Values: band gaps of 10 crystals that contain arsenic, obtained from LDA calculations run in GPAW 26.7.0. All structures had been relaxed with PBE first. Mean atomic mass comes from the formula, not from the calculations.

```
crystal,mean atomic mass (u),band gap (eV)
Ta2AsP (Pc),116.9,0.0
Cs5Sr2As3 (I4/mmm),106.5,0.0
Cs2ZrAsP (Immm),92.6,0.0
AlGa3Sb2As2 (Cm),78.7,0.0
AlIn3AsP3 (R3m),67.4,0.6
Al4Sb2AsP (Fmm2),57.2,0.8
K2NaGaAs2 (Ibam),53.5,0.6
Al4Ga4As5PN2 (Cm),51.3,0.3
Mg3As2 (Ia-3),44.6,1.2
Al3In2As3N8 (Pm),40.5,0.7
```

The mean atomic mass mostly falls as the band gap rises: a larger band gap tends to come with a lower mean atomic mass. Al4Sb2AsP goes against this: its band gap is larger than that of Al4Ga4As5PN2 (0.8 eV against 0.3 eV), yet its mean atomic mass is higher (57.2 u against 51.3 u). Such calculations cannot tell whether each of these crystals can be made. Some exist only on paper.